**Calculated change in volume per atom, distance to the site's neighbours and maximum gap near the Fermi level of tin-doped crystals**

The change in volume per atom, distance to the site's neighbours and maximum gap near the Fermi level given here for 9 tin-doped crystals were obtained by calculation, with LDA as the method and VASP as the code.

<table>
<tr><th>crystal</th><th>crystal structure</th><th>defect</th><th>change in volume (%)</th><th>mean distance to neighbours (Å)</th><th>max. gap near the Fermi level (eV)</th></tr>
<tr><td>Al4AsP3</td><td>Amm2</td><td>Sn-doped, cell of 32 atoms</td><td>1.2</td><td>2.5521</td><td>1.2</td></tr>
<tr><td>Al5GaSb6</td><td>P3m1</td><td>Sn-doped, cell of 36 atoms</td><td>1.6</td><td>2.8369</td><td>0.5</td></tr>
<tr><td>ScAl5N6</td><td>R3</td><td>Sn-doped, cell of 48 atoms</td><td>1.1</td><td>2.1377</td><td>3.2</td></tr>
<tr><td>LaYTa2O8</td><td>P2</td><td>Sn-doped, cell of 24 atoms</td><td>0.6</td><td>2.0894</td><td>4.0</td></tr>
<tr><td>AlGa2InO6</td><td>R3</td><td>Sn-doped, cell of 40 atoms</td><td>0.8</td><td>2.1681</td><td>2.5</td></tr>
<tr><td>LiAsO3</td><td>R-3</td><td>Sn-doped, cell of 40 atoms</td><td>2.7</td><td>2.0393</td><td>3.5</td></tr>
<tr><td>AlGa5AsP5</td><td>Pm</td><td>Sn-doped, cell of 24 atoms</td><td>2.3</td><td>2.5185</td><td>1.1</td></tr>
<tr><td>SiGe</td><td>P3m1</td><td>Sn-doped, cell of 36 atoms</td><td>1.4</td><td>2.5294</td><td>0.2</td></tr>
<tr><td>In2O3</td><td>R-3c</td><td>Sn-doped, cell of 40 atoms</td><td>0.6</td><td>2.1026</td><td>1.1</td></tr>
</table>

The largest distance to the site's neighbours in this set belongs to Sn-doped Al5GaSb6 (2.8369 Å), and the smallest distance to the site's neighbours belongs to Sn-doped LiAsO3 (2.0393 Å). Comparing the columns shows that a smaller distance to the site's neighbours mostly accompanies a larger maximum gap near the Fermi level, even if the pattern has exceptions. Not every pair fits the tendency. The maximum gap near the Fermi level of Sn-doped AlGa2InO6 (2.5 eV) is larger than that of Sn-doped In2O3 (1.1 eV), but the distance to the site's neighbours of Sn-doped AlGa2InO6, 2.1681 Å, is larger than the 2.1026 Å found for Sn-doped In2O3. If the crystals that contain oxygen are taken separately, their 4 values of distance to the site's neighbours average 2.0998 Å, whereas the others average 2.5149 Å.